**Crystals of space group R-3m that contain nitrogen: densities of states near the Fermi level**

The following table gives densities of states near the Fermi level for 9 crystals of space group R-3m that contain nitrogen, as calculated by Quantum ESPRESSO 7.5 at the PBEsol level. The calculations use structures previously relaxed with PBE. Mean atomic masses are obtained from the formulas and are independent of the calculations.

| crystal | mean atomic mass (u) | DOS within 0.2 eV of the Fermi level (states/eV per atom) |
|---|---|---|
| RuMoN2 | 56.26 | 0.7 |
| Nb5CN4 | 53.26 | 0.5 |
| ZrNb4C2N3 | 52.89 | 0.4 |
| HfNb4C2N3 | 61.62 | 0.4 |
| ZrTi3N4 | 36.36 | 0.4 |
| Zr3Hf2N5 | 70.07 | 0.3 |
| Zr2Hf3N5 | 78.80 | 0.3 |
| Hf5C2N3 | 95.85 | 0.2 |
| Pb2NCl | 115.96 | 0.1 |

The highest density of states near the Fermi level in the table is that of RuMoN2 (0.7 states/eV per atom), the lowest that of Pb2NCl (0.1 states/eV per atom). Density of states near the Fermi level and mean atomic mass tend to move in opposite directions across the table. RuMoN2 and ZrTi3N4 do not follow this tendency. The density of states near the Fermi level of RuMoN2 is higher (0.7 states/eV per atom vs. 0.4 states/eV per atom), yet its mean atomic mass is higher than that of ZrTi3N4 (56.26 u vs. 36.36 u).